Calculations with PBEsol+D3(BJ), performed in GPAW, provide the band gaps of 12 crystals of space group R3 that contain oxygen, which are shown in the table. The crystal structures were relaxed beforehand with a different method, PBE. The mean atomic mass is not a result of the calculations. It follows directly from the chemical formula.

| crystal | mean atomic mass (u) | band gap (eV) |
|---|---|---|
| Ba3CaMg2B3O9F3 | 35 | 3.8 |
| Ba3Mg2ZnB3O9F3 | 36 | 3.8 |
| AlGaO3 | 29 | 3.6 |
| Ba3Mg2CdB3O9F3 | 38 | 3.4 |
| MgZnSiGeO6 | 29 | 3.4 |
| AlGa3O6 | 33 | 3.0 |
| Ba3Mg2HgB3O9F3 | 43 | 2.7 |
| MgZnGe2O6 | 33 | 2.7 |
| AlIn3O6 | 47 | 1.5 |
| GaIn3O6 | 51 | 1.1 |
| ZnCuPb2O6 | 64 | 0.0 |
| ZnCuSn2O6 | 46 | 0.0 |

A clear trend appears in the series Ba3Mg2ZnB3O9F3 3.8 eV, Ba3Mg2CdB3O9F3 3.4 eV, Ba3Mg2HgB3O9F3 2.7 eV. Here a single element moves down its group, and the band gap becomes smaller each time. A higher mean atomic mass usually goes together with a smaller band gap in this table. Not every pair follows this rule. With 35 u against 29 u, Ba3CaMg2B3O9F3 has a higher mean atomic mass than MgZnSiGeO6, but its band gap is larger: 3.8 eV compared with 3.4 eV. If the table is divided into the 6 crystals that contain magnesium and the others, the mean band gap of the two groups is 3.3 eV and 1.5 eV respectively.

Band gaps calculated with PBEsol+D3(BJ) are usually smaller than measured ones.